Below are calculated surface energy and mean nearest-neighbour distance for 9 films that contain germanium. The values come from PET-OMAD-S calculations run in UPET.

```
crystal,crystal structure,film,surface energy (J/m²),mean nearest-neighbour distance (Å)
ScGe(010),Cmcm,5.1 Å,1.060,2.7190
Ge2SnPb(11-20),R3m,8.9 Å,0.675,2.6864
Ta2NbGe6(001),C222,20.5 Å,1.747,2.6394
TaWSi2Ge2(100),C2/m,16.4 Å,1.783,2.6334
TiNbGe2(010),Cmmm,4.7 Å,1.049,2.5952
WSiGe(100),I4mm,8.1 Å,2.438,2.5920
TiSiGe(001),C2/c,10.9 Å,1.803,2.5263
LiPd2Ge(110),Heusler,6.4 Å,0.906,2.5141
SiGe4C3(11-20),P3m1,8.4 Å,1.008,1.9361
```

The mean nearest-neighbour distance does not follow the surface energy in any clear way. The highest surface energy belongs to WSiGe(100) and the lowest surface energy to Ge2SnPb(11-20). The 4 crystals that contain silicon have a mean surface energy of 1.758 J/m². For the others, the mean is 1.087 J/m².